The table below lists the mean nearest-neighbour distance and band gap of 6 crystals that contain bromine, as I calculated them with rSCAN in GPAW 26.7.0. The mean atomic mass is listed for reference and follows from the formula alone.

| crystal | structure | mean nearest-neighbour distance (Å) | band gap (eV) | mean atomic mass (u) |
|---|---|---|---|---|
| KBr | rock salt | 3.289 | 5.04 | 59.5 |
| KBr | CsCl type | 3.426 | 4.75 | 59.5 |
| RbBr | rock salt | 3.458 | 4.83 | 82.7 |
| RbBr | CsCl type | 3.568 | 4.78 | 82.7 |
| AgBr | zinc blende | 2.708 | 1.47 | 93.9 |
| Cs2TeBr6 | Fm-3m | 2.982 | 2.23 | 97.0 |

Of the crystals listed, KBr (rock salt) has the largest band gap (5.04 eV) and AgBr the smallest band gap (1.47 eV). As a rule, the band gap falls as the mean atomic mass rises in this table, though not in every case. I note RbBr (rock salt) and KBr (CsCl type) as one departure from the rule. The mean atomic mass of RbBr (rock salt) (82.7 u) is higher than that of KBr (CsCl type) (59.5 u), and still its band gap, 4.83 eV, is larger than 4.75 eV.